Computed values of distance to the site's neighbours and change in volume per atom for rhodium-doped crystals

Calculations with r2SCAN in VASP were carried out for 8 rhodium-doped crystals, and the resulting distance to the site's neighbours and change in volume per atom are tabulated below.

| crystal | crystal structure | defect | mean distance to neighbours (Å) | change in volume (%) |
|---|---|---|---|---|
| InCuSe2 | I-42d | Rh-doped, cell of 32 atoms | 2.4274 | -2.29 |
| Au5Sn | R32 | Rh-doped, cell of 24 atoms | 2.8879 | -2.11 |
| Au | fcc | Rh-doped, cell of 27 atoms | 2.8842 | -0.73 |
| Cu2ZnSnS4 | I-4 | Rh-doped, cell of 32 atoms | 2.2971 | -0.33 |
| IrSb3 | Im-3 | Rh-doped, cell of 32 atoms | 2.6271 | -0.06 |
| CoSi2 | fluorite | Rh-doped, cell of 24 atoms | 2.3326 | 1.14 |
| ZnO | wurtzite | Rh-doped, cell of 36 atoms | 2.1363 | 1.32 |
| SiC | P6_3mc | Rh-doped, cell of 32 atoms | 2.0076 | 1.62 |

The largest change in volume per atom in the table is found for Rh-doped SiC, at 1.62 %, and the smallest change in volume per atom for Rh-doped InCuSe2, at -2.29 %. A tendency can be seen in the table: where the distance to the site's neighbours is larger, the change in volume per atom is usually smaller. If Rh-doped Au is compared with Rh-doped InCuSe2, the tendency is seen to be reversed. The distance to the site's neighbours of Rh-doped Au (2.8842 Å) is larger than that of Rh-doped InCuSe2 (2.4274 Å), whereas its change in volume per atom (-0.73 %) is larger than that of Rh-doped InCuSe2 (-2.29 %).